## Mean nearest-neighbour distance, ionisation energy and minimum direct gap calculated for films with (11-20) faces

All values of mean nearest-neighbour distance, ionisation energy and minimum direct gap in this table come from r2SCAN+D3(BJ) calculations performed with the unnamed code on 7 films with (11-20) faces.

```
crystal         crystal structure    film  mean nearest-neighbour distance (Å)  ionisation energy (eV)  minimum direct gap (eV)
Al3GaO6(11-20)                R-3   9.8 Å                               1.8029                    8.00                     4.28
KYS2(11-20)                  R-3m   4.1 Å                               2.7330                    5.56                     3.56
NaAuSe(11-20)            P6_3/mmc   8.8 Å                               2.5983                    5.40                     2.44
CdCN2(11-20)                 R-3m  15.9 Å                               1.4962                    5.04                     2.56
MgZn2N2(11-20)              P-3m1   6.6 Å                               1.8853                    4.59                     1.18
ScInN2(11-20)                R-3m  14.8 Å                               2.1961                    4.29                     0.82
Mg3N2(11-20)                 R-3c   5.4 Å                               2.0111                    2.86                     0.52
```

Across the table, the mean nearest-neighbour distance ranges from 1.4962 Å for CdCN2(11-20) to 2.7330 Å for KYS2(11-20). Within this set, the minimum direct gap does not follow the mean nearest-neighbour distance in any obvious way.